This file covers 6 crystals that contain lead. Their volume per atom, Young's modulus and Poisson's ratio are results of calculations with r2SCAN in the unnamed plane-wave code, not measured values.

| crystal | volume per atom (Å³) | Young's modulus (GPa) | Poisson's ratio |
|---|---|---|---|
| GePb4Te5 (R-3m) | 33.16 | 70.81 | 0.230 |
| Pb4Se3S (Pm-3m) | 28.85 | 74.40 | 0.264 |
| GeSnPb2Se4 (P4/mmm) | 27.37 | 81.29 | 0.246 |
| CdPbS2 (C2/m) | 23.46 | 74.19 | 0.309 |
| NbPbS2 (P6_3/mmc) | 22.13 | 76.11 | 0.336 |
| Sn9Pb3O16 (C222) | 17.63 | 48.91 | 0.353 |

A larger volume per atom goes, for most of the crystals, with a lower Poisson's ratio. Pb4Se3S and GeSnPb2Se4 run against the tendency: with a volume per atom of 28.85 Å³ against 27.37 Å³, Pb4Se3S has the larger volume per atom, whereas its Poisson's ratio, 0.264 against 0.246, is higher. The volume per atom ranges from 17.63 Å³ for Sn9Pb3O16 to 33.16 Å³ for GePb4Te5.